For each of 10 crystals of three elements, the density, volume per atom and band gap given in the table were obtained from AM05 calculations carried out with SIESTA.

\begin{tabular}{lrrrr}
\hline
crystal & structure & density (g/cm³) & volume per atom (Å³) & band gap (eV) \\
\hline
Pt2SiGe & P2\_1/m & 13.1 & 15.6 & 0.0 \\
HfPbO3 & cubic perovskite & 10.3 & 14.0 & 2.4 \\
Hg3SeS2 & Imm2 & 7.8 & 26.3 & 0.0 \\
Bi2P2Te3 & C2/m & 7.3 & 27.9 & 0.0 \\
CdSnO3 & R32 & 7.0 & 13.2 & 0.3 \\
KHgAs & P6\_3mc & 5.3 & 32.9 & 0.0 \\
CuAsSe2 & R3m & 5.0 & 24.4 & 0.4 \\
Zn2GeO4 & I-42m & 4.8 & 13.2 & 2.1 \\
ZrTiO4 & P2/c & 4.4 & 12.8 & 2.7 \\
NaAsF6 & Fm-3m & 2.6 & 16.8 & 4.7 \\
\hline
\end{tabular}

For most pairs of crystals in the table, the one with the higher density has the smaller band gap. One departure from the trend concerns HfPbO3 and KHgAs. With 10.3 g/cm³ against 5.3 g/cm³, HfPbO3 has the higher density, but its band gap (2.4 eV) is larger than that of KHgAs (0.0 eV).